This table holds calculated values for 14 crystals that contain phosphorus. It gives their formation energy and net spin moment per atom. PBE+U in VASP was used.

```
crystal             formation energy (eV/atom)  net moment per atom (μB)
FeNi2P2O8 (P2_1/c)                       -2.18                     0.000
GdIr2P2 (P3_221)                         -0.91                     1.451
Mn2FeP2O8 (P2_1/c)                       -2.47                     0.000
Eu2GeP2 (Ibam)                           -0.68                     2.861
Gd2Cu6P5 (I4/mmm)                        -0.52                     1.087
Sr2VP2O9 (Cc)                            -3.08                     0.071
LiEuP (Pnma)                             -1.01                     2.333
Co3P2O9 (I4cm)                           -1.96                     0.214
EuAg8P4 (I4/m)                            0.01                     0.538
Na3CrP2O8 (C2/c)                         -2.61                     0.214
CsCoPO4 (P2_1)                           -2.39                     0.000
V2CdP2O10 (Fdd2)                         -2.49                     0.133
VP3O9 (Cc)                               -2.66                     0.154
Gd3Ag2P4 (Pnnm)                          -0.91                     2.346
```

The formation energy ranges from -3.08 eV/atom for Sr2VP2O9 to 0.01 eV/atom for EuAg8P4. The net spin moment per atom and the formation energy tend to rise together. A larger net spin moment per atom mostly goes with a higher formation energy. Na3CrP2O8 is an exception. Its net spin moment per atom is larger than that of FeNi2P2O8 (0.214 μB against 0.000 μB). But its formation energy is lower: -2.61 eV/atom against -2.18 eV/atom. The trend likewise fails for VP3O9 and CsCoPO4. With 0.154 μB, VP3O9 has a larger net spin moment per atom than CsCoPO4 at 0.000 μB. But VP3O9 has a lower formation energy: -2.66 eV/atom against -2.39 eV/atom. The mean formation energy is -2.48 eV/atom for the crystals that contain oxygen. There are 8 of them. The mean for all other crystals is -0.67 eV/atom.